What you see in the table are the effective electron mass and band gap of 9 crystals of space group R3, calculated with LAK using VASP 6.6.1. We took the structures as relaxed with PBEsol and did not relax them again. Unlike the other columns, the mean atomic mass is fixed by the formula alone.

```
crystal      electron mass (mₑ)  band gap (eV)  mean atomic mass (u)
Si3Ge3N8                   0.36           4.02                  29.6
Al2GaInO6                  0.34           4.11                  33.5
Mg2GeSnO6                  0.34           4.22                  33.6
Al2GeSnO6                  0.75           1.93                  34.1
AlInGeSnO6                 1.08           1.99                  42.9
Mg2HfSnO6                  0.43           4.42                  44.2
Y3Sc2In3O12                0.43           3.91                  44.7
LiHfTiBiO6                 0.90           3.19                  53.8
ScAlBi2O6                  0.55           3.61                  58.6
```

In general, a larger effective electron mass comes with a smaller band gap in this table, with some exceptions. One pair that breaks the pattern is Mg2HfSnO6 and Al2GaInO6. The effective electron mass of Mg2HfSnO6 is 0.43 mₑ and that of Al2GaInO6 is 0.34 mₑ, yet the band gap of Mg2HfSnO6, 4.42 eV, is larger than the 4.11 eV of Al2GaInO6. The 4 crystals that contain aluminium have a mean band gap of 2.91 eV. For the rest, the mean is 3.95 eV.